Results for sheets that contain bromine: band gap, ionisation energy, electron affinity and mean nearest-neighbour distance

The table lists band gap, ionisation energy, electron affinity and mean nearest-neighbour distance for 10 sheets that contain bromine, calculated with LDA in VASP.

| crystal | form | band gap (eV) | ionisation energy (eV) | electron affinity (eV) | mean nearest-neighbour distance (Å) |
|---|---|---|---|---|---|
| TiPbBr6 | single layer | 1.4 | 6.776 | 5.372 | 2.54 |
| HgBr2 | single layer | 2.1 | 6.994 | 4.916 | 2.61 |
| LuSBr | single layer | 2.7 | 6.890 | 4.187 | 2.64 |
| Mg4IBr7 | single layer | 4.3 | 6.951 | 2.653 | 2.66 |
| Cd2Br3Cl | single layer | 3.3 | 7.314 | 4.003 | 2.69 |
| SbSBr | single layer | 0.5 | 6.035 | 5.505 | 2.74 |
| CdBr2 | turned 180°, Br over Br | 3.0 | 7.253 | 4.225 | 2.74 |
| Cd2I2BrCl | single layer | 2.3 | 6.388 | 4.056 | 2.76 |
| PbBr2 | single layer | 2.6 | 7.044 | 4.460 | 2.99 |
| PbIBr | single layer | 2.2 | 6.528 | 4.303 | 3.05 |

Crystals with a higher ionisation energy mostly have a larger band gap as well. Compare TiPbBr6 (ionisation energy 6.776 eV, band gap 1.4 eV) with Cd2I2BrCl (ionisation energy 6.388 eV, band gap 2.3 eV). Here the crystal with the higher ionisation energy has the smaller band gap. The largest value of ionisation energy is found for Cd2Br3Cl, the smallest for SbSBr. The two values are 7.314 eV and 6.035 eV.